Crystals that contain gallium: Debye temperature and elastic constant C44

Here we look at 8 crystals that contain gallium. Their Debye temperature and elastic constant C44 were calculated in VASP 6.6.1 with PBE+rVV10L, and the table below shows the results. Unlike the other columns, the mean atomic mass was not calculated but simply follows from the formula of each crystal.

```
crystal             elastic Debye temperature (K)  C44 (GPa)  mean atomic mass (u)
GaN (zinc blende)                           605.5      147.1                    42
Sc3GaC (Pm-3m)                              585.9       80.4                    43
Sc3GaSi (Pm-3m)                             404.5       23.1                    47
GaP (zinc blende)                           427.4       64.9                    50
Sc3GaGe (Pm-3m)                             361.7       20.4                    55
Ga2AsP (P-4m2)                              370.4       57.8                    61
GaAs (zinc blende)                          324.1       51.4                    72
GaSb (zinc blende)                          244.3       35.5                    96
```

The elastic constant C44 is highest for GaN, at 147.1 GPa, and lowest for Sc3GaGe, at 20.4 GPa. As a rule, though not without exceptions, the crystals whose Debye temperature is higher are also those whose elastic constant C44 is higher. Not every pair follows the trend. Compare Sc3GaSi and GaAs: the Debye temperature is 404.5 K for Sc3GaSi and 324.1 K for GaAs, while the elastic constant C44 is 23.1 GPa and 51.4 GPa, so here the elastic constant C44 is lower for the crystal whose Debye temperature is higher.